## Table of electron affinity and mean nearest-neighbour distance for films that contain carbon

In this experiment the electron affinity and mean nearest-neighbour distance of 9 films that contain carbon were computed with r2SCAN, and VASP 6.6.1 was used for all runs. The table collects the results.

```
crystal         crystal structure    film  electron affinity (eV)  mean nearest-neighbour distance (Å)
GeC5(11-20)                  P3m1   5.5 Å                     5.0                                1.486
Si6GeC(010)                    Cm   3.7 Å                     4.4                                2.046
Ge3Sn2C(11-20)               P3m1   7.9 Å                     4.3                                2.277
Ge5C(11-20)                  P3m1   3.8 Å                     4.3                                2.149
ZrSiC2(11-20)                 R3m   4.9 Å                     3.6                                1.930
Na2PdC2(11-20)              P-3m1   8.9 Å                     2.9                                1.895
CaCd2C3N6(010)               C2/m   5.3 Å                     2.6                                1.481
HfSiC2(11-20)                P3m1  10.1 Å                     2.3                                1.908
MgAl2C2(10-11)              P-3m1   7.9 Å                     1.9                                2.071
```

The largest electron affinity in this set belongs to GeC5(11-20) (5.0 eV) and the smallest to MgAl2C2(10-11) (1.9 eV). Sorting by mean nearest-neighbour distance does not put the electron affinity values into any recognisable order.

A mean electron affinity of 4.5 eV is found for the 4 crystals that contain germanium, compared with 2.7 eV for all others. With a mean nearest-neighbour distance of 1.486 Å for GeC5(11-20) and 1.481 Å for CaCd2C3N6(010), the two crystals are almost alike in this respect, yet their electron affinity differs markedly, 5.0 eV compared with 2.6 eV.